Calculated ionisation energy, electron affinity and band gap are given below for 11 films with (11-20) faces. All values were obtained with LDA using GPAW. These calculations start from structures that had already been relaxed with PBEsol.

| crystal | crystal structure | film | ionisation energy (eV) | electron affinity (eV) | band gap (eV) |
|---|---|---|---|---|---|
| Ga3SbAsP(11-20) | P3m1 | 6.1 Å | 5.2 | 5.02 | 0.2 |
| GaTlAsP(11-20) | P3m1 | 6.1 Å | 5.3 | 4.86 | 0.4 |
| AlGaInSb3(11-20) | P3m1 | 8.9 Å | 4.9 | 4.20 | 0.7 |
| Ge3Sn(11-20) | P3m1 | 10.4 Å, H-capped | 4.4 | 3.69 | 0.7 |
| Al2TeC(11-20) | R3m | 7.3 Å | 4.9 | 4.12 | 0.8 |
| GeSn(11-20) | P3m1 | 6.5 Å, H-capped | 4.6 | 3.85 | 0.8 |
| Li2NbBiO6(11-20) | R-3 | 7.8 Å | 7.3 | 6.40 | 0.9 |
| Al2InAsP2(11-20) | P3m1 | 8.0 Å | 5.6 | 4.28 | 1.3 |
| Hg2AsI(11-20) | R3m | 9.0 Å | 5.4 | 4.11 | 1.3 |
| Y2Al3Ga5N10(11-20) | – | 8 Å, Y at the surface | 4.1 | 2.29 | 1.8 |
| ZnCdSe2(11-20) | P3m1 | 6.2 Å | 6.1 | 4.20 | 1.9 |

The ionisation energy and the electron affinity tend to go up and down together across the table. Compare Ga3SbAsP(11-20) and ZnCdSe2(11-20): the electron affinity is larger for Ga3SbAsP(11-20) (5.02 eV as opposed to 4.20 eV), yet the ionisation energy of Ga3SbAsP(11-20) is lower, at 5.2 eV against 6.1 eV. AlGaInSb3(11-20) and Hg2AsI(11-20) also run against the trend: AlGaInSb3(11-20) has the larger electron affinity (4.20 eV against 4.11 eV), yet its ionisation energy of 4.9 eV is lower than that of Hg2AsI(11-20) (5.4 eV). The electron affinity is largest for Li2NbBiO6(11-20), at 6.40 eV, and smallest for Y2Al3Ga5N10(11-20), at 2.29 eV.